Table of volume per atom and density for crystals that contain hafnium

This table lists the volume per atom and density of 9 crystals that contain hafnium, as calculated with PBEsol in VASP.

```
crystal             volume per atom (Å³)  density (g/cm³)
Hf2Ta3C5 (Cm)                       11.9            13.37
Hf2TaSiC2 (P3m1)                    13.6            11.99
Hf5VC4 (P-3m1)                      14.1            11.69
Hf2Ni2SiPb (P-4m2)                  17.3            11.34
HfTiNb2N4 (P2/m)                    10.4             9.32
HfAl (Imma)                         18.6             9.18
Zr4Hf2B5C (P3m1)                    13.9             7.86
SrHfSb2S2 (P4mm)                    23.6             6.73
Ba4ZrHf3S12 (P-1)                   23.9             5.42
```

Of all entries, Hf2Ta3C5 has the highest density, at 13.37 g/cm³, and Ba4ZrHf3S12 the lowest, at 5.42 g/cm³. As a rule, a higher density goes with a smaller volume per atom in this table, though not in every case. Compared with HfTiNb2N4, Hf2TaSiC2 has the higher density (11.99 g/cm³ against 9.32 g/cm³), yet its volume per atom, at 13.6 Å³ against 10.4 Å³, is larger. Heavier atoms explain why Hf2TaSiC2 is denser than HfTiNb2N4 even with a larger volume per atom. Its mean atomic mass is 98.34 u, compared with 58.52 u for HfTiNb2N4, and density is mean atomic mass divided by volume per atom. The density of HfTiNb2N4 is 9.32 g/cm³, close to the 9.18 g/cm³ of HfAl, yet the volume per atom is 10.4 Å³ against 18.6 Å³. Density averages 11.23 g/cm³ among the 4 crystals that contain carbon and 8.40 g/cm³ among the others.